The table lists the volume per atom and density of 16 crystals of three elements, calculated with LDA in SIESTA 5.4.2. Mean atomic masses follow directly from the formulas and are not calculation results.

\begin{tabular}{lrrrr}
\hline
crystal & structure & volume per atom (Å³) & density (g/cm³) & mean atomic mass (u) \\
\hline
LiAlS2 & I-42d & 19.074 & 2.134 & 25 \\
ScBN2 & P-3m1 & 9.410 & 3.696 & 21 \\
Sc3InB & Pm-3m & 19.338 & 4.474 & 52 \\
Sc3InC & Pm-3m & 17.779 & 4.888 & 52 \\
SiGe5N8 & Pm & 11.970 & 4.987 & 36 \\
LiZnN & P4\_2/mmc & 9.465 & 5.048 & 29 \\
In4As3P & P-4m2 & 27.127 & 5.471 & 89 \\
AlB2Sb3 & P-3m1 & 20.491 & 5.590 & 69 \\
GaCuTe2 & I-42d & 26.675 & 6.046 & 97 \\
Ga3InTe4 & I-42m & 26.777 & 6.468 & 104 \\
ZrHfSe4 & P2\_1/m & 23.587 & 6.871 & 98 \\
TaPtS4 & P2/m & 18.327 & 7.615 & 84 \\
TaReS4 & P-6m2 & 17.278 & 7.935 & 83 \\
AgBiO2 & P6\_3/mmc & 17.895 & 8.092 & 87 \\
SnPbO2 & Pma2 & 17.460 & 8.510 & 89 \\
Ca2Au2Pb & P4/mbm & 23.473 & 9.639 & 136 \\
\hline
\end{tabular}

The largest volume per atom in the table belongs to In4As3P (27.127 Å³), the smallest volume per atom to ScBN2 (9.410 Å³). In most cases, the larger the volume per atom, the higher the mean atomic mass. Compared with TaReS4, LiAlS2 has a larger volume per atom (19.074 Å³ versus 17.278 Å³) and yet a lower mean atomic mass (25 u versus 83 u). The comparison of Sc3InB with SnPbO2 also runs against the tendency. Sc3InB has a larger volume per atom, 19.338 Å³ compared with 17.460 Å³, while its mean atomic mass, 52 u, is lower than that of SnPbO2, 89 u. Averaged over the 3 crystals that contain nitrogen, the volume per atom is 10.282 Å³, against 21.175 Å³ for the rest.